The table below lists the band gap, effective hole mass and effective electron mass of 6 crystals of three elements. I calculated all values with rVV10 in VASP. Before these calculations, I had relaxed the crystal structures with r2SCAN.

```
crystal                band gap (eV)  hole mass (mₑ)  electron mass (mₑ)
Li7NbO6 (R3)                   3.816             1.2               2.538
TiNiGe (half-Heusler)          0.661             0.9               0.922
Mg4As2Se (P-6m2)               0.484             0.5               0.109
TiZnN2 (P3m1)                  1.056             0.4               1.695
TiCdN2 (P3m1)                  0.643             0.4               0.273
Ga2InP3 (I-4m2)                1.007             0.2               0.082
```

I see a general tendency for the band gap to be larger when the effective electron mass is larger. It is a tendency, not a law. The rule does not hold for TiCdN2 compared with Ga2InP3. Its effective electron mass is larger (0.273 mₑ versus 0.082 mₑ), but its band gap is smaller (0.643 eV versus 1.007 eV).